### Net spin moments per atom for a set of crystals that contain nickel

Using r2SCAN in VASP 6.6.1, we obtained the net spin moments per atom of 9 crystals that contain nickel. The table shows them. Before these calculations, all structures had been relaxed with PBE+U. Mean atomic masses are taken from the formula alone.

```
crystal     structure  net moment per atom (μB)  mean atomic mass (u)
Cs3NiF6           P-1                     0.300                 57.14
Rb4NiO3           P-1                     0.250                 56.07
SrNiCuF6        P-31c                     0.111                 35.98
Ni2SeO6      P4_2/mnm                     0.224                 32.48
KNiCuF5          Imma                     0.125                 32.04
K2ZrNi3F12       R-3m                     0.111                 31.86
Ni2PO5       I4_1/amd                     0.375                 28.54
Ni5B3O9F           Cm                     0.333                 27.16
Li5Ni2O2F5     I4/mmm                     0.000                 19.93
```

In this table, mean atomic mass and net spin moment per atom show no clear relation. Whether every crystal here can be made is not settled by these calculations. Some are hypothetical.